This table gives calculated values of band gaps for 9 crystals that contain sulfur. The calculations were done with PBEsol+SOC in GPAW. A separate method, PBE+D3(BJ), was used to relax the crystal structures before these calculations were run. Only the mean atomic mass column was not calculated in this way: it is taken from the formula.

| crystal | band gap (eV) | mean atomic mass (u) |
|---|---|---|
| MoS2 (P6_3/mmc) | 0.715 | 53 |
| SnS2 (P6_3mc) | 0.974 | 61 |
| WMoS4 (P-6m2) | 0.709 | 68 |
| MoSeS (R3m) | 0.598 | 69 |
| Zr4TeSe6S (P3m1) | 0.000 | 83 |
| HfSeS (P3m1) | 0.287 | 97 |
| WSeS (P-3m1) | 0.622 | 98 |
| WSeS (R3m) | 0.652 | 98 |
| Hf4TeSe6S (P3m1) | 0.000 | 112 |

Splitting the table in two is useful here: the 6 crystals that contain selenium average 0.360 eV in band gap, and the others average 0.799 eV. The band gap and the mean atomic mass tend to move in opposite directions in this table, although not without exception. Not every pair follows this. The mean atomic mass of WSeS (P-3m1) (98 u) is higher than that of Zr4TeSe6S (83 u), even though WSeS (P-3m1) has a larger band gap, 0.622 eV against 0.000 eV. We see this again for WSeS (R3m) and MoSeS. Here WSeS (R3m) has the larger band gap, 0.652 eV compared with 0.598 eV for MoSeS. Even so, its mean atomic mass is higher, at 98 u as opposed to 69 u.